Below are the density of states near the Fermi level and mean nearest-neighbour distance of 7 films that contain aluminium, all calculated in VASP at the PBEsol level.

```
crystal         crystal structure                     film  DOS within 0.2 eV of the Fermi level (states/eV per atom)  mean nearest-neighbour distance (Å)
Ti3Al2Ga(100)                C2/m                    8.4 Å                                                        1.2                                 2.75
TiAl2(010)                   Cmmm                   12.1 Å                                                        0.5                                 2.71
TiAl3CuPt(010)               Amm2                    3.7 Å                                                        0.7                                 2.52
Al2Cu(101)                 I4/mcm                    3.8 Å                                                        0.5                                 2.47
Al2CoAg(110)                 P4mm                    6.8 Å                                                        0.6                                 2.46
Al3CoNi2(100)                Cmmm                    4.0 Å                                                        0.8                                 2.45
Al3In2Ni5(110)                  –  10 Å, In at the surface                                                        0.5                                 2.45
```

No clear link between mean nearest-neighbour distance and density of states near the Fermi level appears in these values.